We calculated the net spin moments per atom of 13 crystals of four elements with LDA, using Quantum ESPRESSO 7.5, and collected the results in the table below. The geometries come from an earlier relaxation with r2SCAN. Unlike the other columns, the mean atomic mass is simply worked out from the formula.

\begin{tabular}{lrr}
\hline
crystal & net moment per atom (μB) & mean atomic mass (u) \\
\hline
IrRu2MoO8 (Pm) & 0.020 & 52 \\
Ba2NbRuO6 (P4/mmm) & 0.064 & 56 \\
Hf2TiNbO8 (Cmm2) & 0.076 & 52 \\
Hf2TiVO8 (Imm2) & 0.083 & 49 \\
Sr2NbRuO6 (P4/mmm) & 0.099 & 47 \\
HfTi4CrN6 (P3m1) & 0.167 & 42 \\
Mg2ZnNiF8 (P-1) & 0.167 & 27 \\
Sr2ZrRuO6 (I4/m) & 0.191 & 46 \\
Li3PdOs3O8 (R-3m) & 0.211 & 55 \\
Sr2NbFeO6 (P4/mmm) & 0.361 & 42 \\
Li3Fe3PdO8 (R-3m) & 0.436 & 28 \\
BaSrMn2O6 (P-6m2) & 0.589 & 43 \\
NaVMnF6 (P4\_2nm) & 0.778 & 27 \\
\hline
\end{tabular}

For the net spin moment per atom, the range runs from 0.020 μB for IrRu2MoO8 up to 0.778 μB for NaVMnF6. As a rule of thumb for this table, the higher the mean atomic mass, the smaller the net spin moment per atom, although the trend is not strict. The trend does not hold for BaSrMn2O6 and Mg2ZnNiF8. The mean atomic mass is 43 u for BaSrMn2O6 and 27 u for Mg2ZnNiF8, while the net spin moment per atom is 0.589 μB for BaSrMn2O6, which is larger than the 0.167 μB of Mg2ZnNiF8. If we take only the 4 crystals that contain ruthenium, the mean net spin moment per atom is 0.093 μB. For the rest it is 0.319 μB.